Table of distance to the site's neighbours, maximum gap near the Fermi level and change in volume per atom for point defects in crystals that contain oxygen

The following table holds the distance to the site's neighbours, maximum gap near the Fermi level and change in volume per atom of 12 point defects in crystals that contain oxygen. The values come from calculations in VASP with PBE.

| crystal | crystal structure | defect | mean distance to neighbours (Å) | max. gap near the Fermi level (eV) | change in volume (%) |
|---|---|---|---|---|---|
| Sc2Si2O7 | C2/m | Al-doped, cell of 33 atoms | 1.78 | 3.9 | 1.5 |
| SiGeO4 | C2 | F-doped, cell of 36 atoms | 1.79 | 3.8 | 3.1 |
| Li16Nb2N8O | R-3 | Na-doped, cell of 27 atoms | 2.46 | 3.3 | 4.1 |
| BaZrO3 | P4/mmm | 5.56% Cl, +1.5% biaxial strain in the (001) plane | 2.44 | 2.9 | 0.9 |
| ZrO2 | Ccce | 25% N, −3.6% biaxial strain in the (110) plane | 2.44 | 2.1 | 2.6 |
| BaSrTi2O6 | R3m | 16.7% Cl | 2.43 | 1.8 | 12.2 |
| AlGa3O6 | Cm | N-doped, cell of 30 atoms | 1.90 | 1.5 | 0.7 |
| Si3SnO8 | C2/m | 12.5% N | 1.91 | 1.4 | 1.6 |
| TaSbO5 | Pm | W-doped, cell of 28 atoms | 1.96 | 1.1 | 1.0 |
| InGaZnO4 | R3m | 6.25% F | 2.21 | 1.0 | 2.3 |
| ZrTiPb2O6 | Pmm2 | 8.33% P | 2.76 | 0.9 | 8.7 |
| ZnO | zinc blende | N-doped, cell of 32 atoms | 1.95 | 0.5 | -0.2 |

The maximum gap near the Fermi level is largest for Al-doped Sc2Si2O7, at 3.9 eV, and smallest for N-doped ZnO, at 0.5 eV. Within this table, knowing the distance to the site's neighbours of a crystal does not indicate its maximum gap near the Fermi level.

A mean maximum gap near the Fermi level of 3.0 eV is found for the 3 crystals that contain silicon, compared with 1.7 eV for the rest. A similar distance to the site's neighbours does not imply a similar maximum gap near the Fermi level: Na-doped Li16Nb2N8O has 2.46 Å and 3.3 eV, BaSrTi2O6 with 16.7% Cl has 2.43 Å and 1.8 eV.